For 16 crystals of two elements, the density, bulk modulus, mean nearest-neighbour distance and Young's modulus below were computed with MEAM using LAMMPS 22 Jul 2025.

| crystal | density (g/cm³) | bulk modulus (GPa) | mean nearest-neighbour distance (Å) | Young's modulus (GPa) |
|---|---|---|---|---|
| Si5C3 (P-43m) | 2.860 | 149.95 | 2.00 | 215.5 |
| ZrAg (CsCl type) | 8.197 | 107.66 | 2.97 | 83.4 |
| FePd3 (Pmmn) | 10.926 | 170.64 | 2.69 | 126.7 |
| V8Pt (I4/mmm) | 7.937 | 166.80 | 2.62 | 161.8 |
| Al7Co (P2/m) | 3.362 | 95.23 | 2.70 | 101.5 |
| MgAl (WC type) | 2.142 | 50.17 | 3.02 | 60.2 |
| FeCo3 (Fm-3m) | 8.556 | 213.89 | 2.45 | 205.8 |
| Co7Pt (Fm-3m) | 10.431 | 214.24 | 2.58 | 228.0 |
| Mg5Al3 (Amm2) | 2.032 | 46.71 | 2.99 | 53.5 |
| CoCu (Imma) | 8.740 | 180.17 | 2.54 | 187.7 |
| AlPt (P2_13) | 12.713 | 219.98 | 2.56 | 199.6 |
| AlN (rock salt) | 3.976 | 276.45 | 2.05 | 511.8 |
| Ni3Pt5 (Cmm2) | 17.543 | 246.58 | 2.62 | 187.3 |
| SiC (zinc blende) | 3.214 | 230.24 | 1.89 | 330.8 |
| CoCu3 (C2/c) | 8.814 | 157.88 | 2.54 | 148.6 |
| NiCu4 (C2/m) | 8.947 | 150.97 | 2.53 | 155.9 |

Of all entries, AlN has the highest Young's modulus, at 511.8 GPa, while Mg5Al3 has the lowest, at 53.5 GPa. Crystals with a larger mean nearest-neighbour distance mostly have a lower Young's modulus. The trend fails for Co7Pt against NiCu4. With the larger mean nearest-neighbour distance (2.58 Å against 2.53 Å), Co7Pt has the higher Young's modulus (228.0 GPa against 155.9 GPa).